The table lists the density and bulk modulus of 19 crystals that contain sulfur, calculated at the PBEsol level with Quantum ESPRESSO 7.5.

<table>
<tr><th>crystal</th><th>structure</th><th>density (g/cm³)</th><th>bulk modulus (GPa)</th></tr>
<tr><td>ZnSO4</td><td>F-43m</td><td>2.260</td><td>78.37</td></tr>
<tr><td>VBS4</td><td>I-4</td><td>2.715</td><td>23.18</td></tr>
<tr><td>MgSiS3</td><td>R-3</td><td>2.803</td><td>84.89</td></tr>
<tr><td>MgZnS2</td><td>P-4m2</td><td>3.074</td><td>67.96</td></tr>
<tr><td>Ca3SeS2</td><td>P-3m1</td><td>3.132</td><td>58.32</td></tr>
<tr><td>Ca3SnS</td><td>Pm-3m</td><td>3.137</td><td>42.56</td></tr>
<tr><td>Mg3ZnS4</td><td>Pm-3m</td><td>3.261</td><td>80.25</td></tr>
<tr><td>RbYS2</td><td>R-3m</td><td>3.749</td><td>46.47</td></tr>
<tr><td>AlInS3</td><td>R3c</td><td>4.111</td><td>88.60</td></tr>
<tr><td>Sc4SeS3</td><td>Pm-3m</td><td>4.167</td><td>105.55</td></tr>
<tr><td>NbCu3S4</td><td>P-43m</td><td>4.310</td><td>46.72</td></tr>
<tr><td>SnS2</td><td>Fd-3m</td><td>4.361</td><td>41.45</td></tr>
<tr><td>V2SiS2N2</td><td>P-6m2</td><td>4.647</td><td>203.25</td></tr>
<tr><td>WS3</td><td>ReO3 type</td><td>4.665</td><td>104.80</td></tr>
<tr><td>Ga2Se2S</td><td>Cm</td><td>4.708</td><td>33.65</td></tr>
<tr><td>ZnAg2SnS4</td><td>I-42m</td><td>4.944</td><td>67.32</td></tr>
<tr><td>YAgS2</td><td>R-3m</td><td>5.330</td><td>78.13</td></tr>
<tr><td>Cd2TeS</td><td>Cm</td><td>5.448</td><td>48.47</td></tr>
<tr><td>Pb4TeSe2S</td><td>Pmmm</td><td>8.241</td><td>52.84</td></tr>
</table>

Of all entries, V2SiS2N2 shows the highest bulk modulus, 203.25 GPa, whereas the bulk modulus of VBS4, 23.18 GPa, is the lowest. No consistent trend connects the density with the bulk modulus in the present data.